The following table summarizes the formation energy and mean nearest-neighbour distance calculated for 15 crystals of space group Cm that contain tin, where every calculation used PBEsol in VASP.

```
crystal	formation energy (eV/atom)	mean nearest-neighbour distance (Å)
Si3SnC4	0.090	1.92
Ca2Sn2Te3Se3	-0.747	2.82
In2Ag2Sn	0.036	2.96
SiSnC8	0.743	1.64
SnPb2Te2Se	-0.384	3.09
GeSnPb5C5	1.236	2.28
Ge4SnC	0.443	2.26
Si4Ge3Sn2C	0.276	2.28
SiGeSn	0.068	2.45
Si6GeSn5	0.198	2.46
GeSn3Pb4	0.212	2.79
Sn2Pb3Se3S2	-0.499	2.90
Ge3SnTe2Se2	-0.205	2.76
V4GeSn3	0.259	2.54
NbW2Si5Sn	-0.318	2.63
```

- In general, a larger mean nearest-neighbour distance goes along with a lower formation energy in this set.
- Not all pairs follow the trend. For GeSn3Pb4, the mean nearest-neighbour distance is larger than for SiGeSn (2.79 Å against 2.45 Å), while the formation energy of GeSn3Pb4 (0.212 eV/atom) is higher than that of SiGeSn (0.068 eV/atom).
- Of all entries, GeSnPb5C5 shows the highest formation energy, 1.236 eV/atom, and Ca2Sn2Te3Se3 the lowest, -0.747 eV/atom.
- Ca2Sn2Te3Se3 and GeSn3Pb4 are almost equal in mean nearest-neighbour distance, at 2.82 Å and 2.79 Å, but their formation energies of -0.747 eV/atom and 0.212 eV/atom are clearly distinct.